## The distance to the site's neighbours and change in volume per atom of point defects in crystals that contain mercury

Calculations with VASP at the r2SCAN level furnish the distance to the site's neighbours and change in volume per atom of the 14 point defects in crystals that contain mercury collected in the following table.

```
crystal,crystal structure,defect,mean distance to neighbours (Å),change in volume (%)
Cd2HgSeS2,P3m1,"Al-doped, cell of 24 atoms",2.38,-0.943
Hg4Te3Se,P-43m,"As-doped, cell of 32 atoms",2.58,-0.662
Cd2HgS3,I-4m2,"Au-doped, cell of 30 atoms",2.48,-1.058
Hg3TeS2,P3m1,"In-doped, cell of 24 atoms",2.62,0.903
HgPd,P4/mmm,25% Au,2.95,2.757
CdHg3Te4,P-43m,"Ga-doped, cell of 32 atoms",2.67,-0.397
CdHgSeS,R3m,"Te-doped, cell of 28 atoms",2.79,1.472
Mg3HgSe2S2,P3m1,25% As,2.62,-0.036
HgCdSe2,Pmn2_1,12.5% Bi,2.83,2.736
BeCdHgSe3,P3m1,"Ga-doped, cell of 24 atoms",2.47,-0.638
Cd3Hg3SeS5,P3m1,6.67% Bi,2.80,2.331
CdHg4S5,Imm2,10% As,2.56,0.692
MgHgSe2,P3m1,25% Sb,2.81,5.050
AgHgAsS3,Cc,16.7% Li,2.52,-1.986
```

In most cases, the crystal with the larger distance to the site's neighbours of a given pair is also the one with the larger change in volume per atom. Compare Ga-doped CdHg3Te4 with CdHg4S5 with 10% As. With 2.67 Å against 2.56 Å, Ga-doped CdHg3Te4 has a larger distance to the site's neighbours, yet its change in volume per atom of -0.397 % is smaller than the 0.692 % of CdHg4S5 with 10% As. Likewise, AgHgAsS3 with 16.7% Li has a larger distance to the site's neighbours than Al-doped Cd2HgSeS2 (2.52 Å and 2.38 Å respectively), but the change in volume per atom of AgHgAsS3 with 16.7% Li, at -1.986 %, is smaller than that of Al-doped Cd2HgSeS2, at -0.943 %. The extremes of change in volume per atom are found in MgHgSe2 with 25% Sb (5.050 %) and AgHgAsS3 with 16.7% Li (-1.986 %). Consider Te-doped CdHgSeS and MgHgSe2 with 25% Sb. Their distances to the site's neighbours are nearly equal, 2.79 Å against 2.81 Å, whereas their changes in volume per atom, 1.472 % against 5.050 %, are not.